Density, formation energy and volume per atom across a set of crystals that contain hafnium

Calculated with MACE-MPA-0 in MACE, the density, formation energy and volume per atom of 16 crystals that contain hafnium are collected in the table below.

| crystal | structure | density (g/cm³) | formation energy (eV/atom) | volume per atom (Å³) |
|---|---|---|---|---|
| HfW | R-3m | 16.0 | 0.38 | 18.77 |
| Hf3AlN | Cmcm | 11.5 | -0.98 | 16.63 |
| Hf4N3 | I4/mmm | 13.5 | -1.61 | 13.26 |
| HfTiCo4Ge4 | Cmmm | 8.7 | -0.37 | 14.36 |
| Zr3HfO8 | Pm-3m | 7.1 | -3.50 | 11.30 |
| HfNbPb2O6 | Pmm2 | 9.0 | -2.40 | 14.46 |
| Hf2SnO6 | C222 | 4.3 | -2.77 | 24.69 |
| Sr2HfTiO6 | P4/mcc | 6.3 | -3.41 | 13.09 |
| HfVN2 | P3m1 | 10.4 | -1.41 | 10.26 |
| Hf2VCN2 | I4mm | 11.1 | -1.27 | 11.12 |
| Ba4Zr2HfTiO12 | I4mm | 6.5 | -3.37 | 14.75 |
| ZrHfS3O | Immm | 5.2 | -1.81 | 20.34 |
| HfGeSn2O8 | Pmmm | 7.1 | -2.23 | 11.97 |
| Hf4Ni7Ge6 | Im-3m | 10.5 | -0.61 | 14.51 |
| HfTaN | Pmn2_1 | 14.3 | -1.11 | 14.42 |
| HfTiSi2Ge2 | C2 | 7.4 | -0.43 | 16.00 |

Where the formation energy is higher, the density is usually higher too. The tendency does not hold for HfTiCo4Ge4 and Hf4N3. Of the two, HfTiCo4Ge4 has the higher formation energy (-0.37 eV/atom against -1.61 eV/atom), while its density is lower: 8.7 g/cm³ against 13.5 g/cm³. Among these crystals, HfW has the highest formation energy, at 0.38 eV/atom, while Zr3HfO8 has the lowest, at -3.50 eV/atom.